**Computed density of states near the Fermi level and work function for films that contain niobium**

The following table gives calculated values for 9 films that contain niobium. The density of states near the Fermi level and work function were computed with r2SCAN, and all runs were performed with VASP 6.6.1. Structural relaxation had been carried out in advance with PBEsol, and the resulting geometries were used as given.

```
crystal	crystal structure	film	DOS within 0.2 eV of the Fermi level (states/eV per atom)	work function (eV)
ZrNb3C2N2(11-20)	P3m1	7.7 Å	0.524	3.9
NbWSi4(100)	C2/m	16.0 Å	0.411	4.4
Ta5Nb(100)	P2/m	5.7 Å	1.106	3.6
TiNbAlC(11-20)	P-3m1	4.6 Å	0.645	3.7
Zr2Ti2NbN5(100)	C2/m	13.4 Å	0.427	3.7
Nb2CN(11-20)	P3m1	9.8 Å	0.510	3.8
TaNb2C3(001)	I4/mmm	13.4 Å	0.291	3.4
Ti2NbN3(001)	I4/mmm	19.2 Å	0.418	3.1
Ta3Nb2Mo10(0001)	–	14 Å, Nb at the surface	0.595	3.5
```

The data do not show any evident connection between the work function and the density of states near the Fermi level. Of the crystals in the table, Ta5Nb(100) has the highest density of states near the Fermi level, at 1.106 states/eV per atom, and TaNb2C3(001) the lowest, at 0.291 states/eV per atom.